## Films with (010) faces, band gap and electron affinity from calculation

The band gap and electron affinity of 12 films with (010) faces were calculated with PBE+D3(BJ) in CP2K and are tabulated below. Structural relaxation preceded the calculations and was done with PBEsol.

| crystal | crystal structure | film | band gap (eV) | electron affinity (eV) |
|---|---|---|---|---|
| Zn2SeS(010) | Pmc2_1 | 6.7 Å | 1.92 | 3.687 |
| AgBi2S3Br(010) | P2_1/m | 4.0 Å | 1.46 | 4.018 |
| AlGaS3(010) | Cm | 3.6 Å | 1.40 | 3.965 |
| Al2InP3(010) | Imm2 | 17.8 Å | 1.03 | 4.547 |
| AlGaInP3(010) | Imm2 | 7.9 Å | 1.24 | 4.149 |
| SiGeO4(010) | P2_1/c | 6.5 Å | 2.94 | 5.643 |
| Ca2SnO4(010) | Pbam | 9.7 Å | 2.69 | 2.577 |
| Sr3As4(010) | Fdd2 | 13.3 Å | 0.66 | 2.697 |
| AlBPN(010) | Cm | 6.1 Å | 1.26 | 3.693 |
| AlInP2(010) | Cm | 6.0 Å | 1.27 | 4.359 |
| Mg5ZnO6(010) | Cmmm | 6.3 Å | 2.35 | 1.909 |
| AlGaB2N4(010) | Cm | 5.7 Å | 2.54 | 2.880 |

Of the crystals listed, SiGeO4(010) has the largest band gap (2.94 eV) and Sr3As4(010) the smallest band gap (0.66 eV). Here electron affinity gives no clear indication of band gap. The 3 crystals that contain oxygen have a mean band gap of 2.66 eV, the others one of 1.42 eV.